## Table: elastic constant C12, transverse speed of sound and elastic constant C11 of crystals that contain selenium

For 12 crystals that contain selenium, the table lists elastic constant C12, transverse speed of sound and elastic constant C11. These are calculated values, obtained with MACE-MPA-0 in MACE.

| crystal | structure | C12 (GPa) | transverse speed of sound (km/s) | C11 (GPa) |
|---|---|---|---|---|
| Mg2SeS | R-3m | 39.1 | 3.621 | 129.52 |
| BeSe | zinc blende | 63.6 | 3.376 | 130.70 |
| ZnAlPSe | R3m | 55.5 | 2.924 | 125.33 |
| Zn5HgSe3S3 | P3m1 | 39.5 | 2.233 | 97.85 |
| Ge3SnTeSe3 | P4/mmm | 12.2 | 2.185 | 141.10 |
| Mg3HgSeS3 | P3m1 | 43.4 | 2.133 | 75.56 |
| Mg2ZnCdSe4 | I-42m | 39.6 | 2.080 | 60.90 |
| PdPt3Se8 | R-3 | 69.5 | 1.785 | 123.50 |
| AlCdCuHgSe4 | I-4 | 42.6 | 1.748 | 63.86 |
| MgCuSeS | P3m1 | 51.2 | 1.695 | 74.21 |
| Mg4Ta2Se9 | P-3c1 | 39.3 | 1.678 | 79.57 |
| Cs4SeS | R-3m | 13.7 | 1.551 | 33.80 |

Mg2SeS has the highest transverse speed of sound in the table, at 3.621 km/s, and Cs4SeS the lowest, at 1.551 km/s. There is a general tendency for the elastic constant C11 to be higher where the transverse speed of sound is higher. The trend breaks down for Mg2ZnCdSe4 and Mg4Ta2Se9. Although Mg2ZnCdSe4 has the higher transverse speed of sound of the two (2.080 km/s and 1.678 km/s), its elastic constant C11 is lower than that of Mg4Ta2Se9 (60.90 GPa and 79.57 GPa).

It is worth keeping in mind that some of these crystals exist only on paper, and calculations of this sort don't reveal which can be made.